Computed band gaps for crystals of space group P1 that contain sulfur

For 9 crystals of space group P1 that contain sulfur, we calculate the band gaps with r2SCAN, running the calculations in GPAW 26.7.0, and collect the results in the table below. The atomic positions and cell shapes are relaxed beforehand with PBEsol. The formula alone fixes the mean atomic mass, so this column is not a computed result.

| crystal | mean atomic mass (u) | band gap (eV) |
|---|---|---|
| SiSeS | 46 | 2.95 |
| Si3SnSe4S4 | 54 | 2.09 |
| Al3Ga5Te2Se2S4 | 61 | 1.63 |
| GeSnSeS3 | 61 | 2.20 |
| SiSnSe2S2 | 61 | 2.07 |
| SiSn3Se4S4 | 69 | 2.01 |
| SnSeS | 77 | 1.77 |
| Mg2Ag4Ge2Te5S3 | 85 | 0.64 |
| Ge2SnPbSe2S2 | 87 | 0.00 |

The band gap ranges from 0.00 eV for Ge2SnPbSe2S2 up to 2.95 eV for SiSeS. Sort the crystals by band gap, and their mean atomic masses mostly run the other way. With a band gap of 2.01 eV, SiSn3Se4S4 outranks Al3Ga5Te2Se2S4 at 1.63 eV. Its mean atomic mass, however, comes out higher: 69 u for SiSn3Se4S4 against 61 u for Al3Ga5Te2Se2S4.